The values of work function and mean nearest-neighbour distance in the table come from LDA calculations in SIESTA 5.4.2 on 9 films that contain palladium.

```
crystal           crystal structure                     film  work function (eV)  mean nearest-neighbour distance (Å)
Ni3PdSi4(001)                     –  11 Å, Pd at the surface               4.576                                2.267
NiPd(11-20)                    R-3m                    5.3 Å               4.865                                2.434
ZnPd(101)                         –   9 Å, Zn at the surface               4.762                                2.534
ZnAuPd2(101)                      –   9 Å, Au at the surface               5.559                                2.541
Hf3Pd3Si2Pb(001)                  –  11 Å, Pb at the surface               4.032                                2.549
ZnHgPd2(101)                      –   9 Å, Hg at the surface               4.607                                2.562
Pd3Ir(010)                   P2_1/m                    7.7 Å               5.406                                2.598
PdRh(10-10)                       –   9 Å, Rh at the surface               5.508                                2.621
PdPb2(101)                   I4/mcm                    8.9 Å               4.086                                2.814
```

We find no clear link between the mean nearest-neighbour distance and the work function in this set. The mean nearest-neighbour distance barely separates ZnAuPd2(101) (2.541 Å) from Hf3Pd3Si2Pb(001) (2.549 Å), yet their work function differs clearly, at 5.559 eV and 4.032 eV.